# Crystals that contain zinc: density, band gap, volume per atom and elastic constant C11

This table covers 10 crystals that contain zinc. Their density, band gap, volume per atom and elastic constant C11 were calculated with PBEsol using VASP 6.6.1.

```
crystal   structure  density (g/cm³)  band gap (eV)  volume per atom (Å³)  C11 (GPa)
HfZnN2     I4_1/amd             10.1          0.975                 11.12        415
LuZnInNi      F-43m             10.2          0.000                 16.85        134
Zn2SeS       P4/mmm              5.9          0.000                 17.14        144
HfZn      CsCl type             11.7          0.000                 17.24        160
ZnSe       wurtzite              5.3          1.275                 22.42        106
Zn3Br4F2     I4/mmm              4.3          1.634                 23.98         58
ZnIn2Se4      P-42m              5.5          0.878                 26.56         55
RbZnBr3    P6_3/mmc              4.4          3.028                 29.49         31
HgZnTe2        P3m1              6.9          0.000                 31.19         67
Rb4ZnP2        R-3m              3.0          0.772                 37.13         29
```

HfZnN2 shows the highest elastic constant C11 in the table (415 GPa), while Rb4ZnP2 shows the lowest (29 GPa). In most cases, a crystal whose volume per atom is larger has a lower elastic constant C11. Compared with LuZnInNi, HfZn has a larger volume per atom, 17.24 Å³ against 16.85 Å³. Even so, its elastic constant C11 of 160 GPa is higher than that of LuZnInNi, 134 GPa.

With PBEsol, calculated band gaps usually come out smaller than measured values.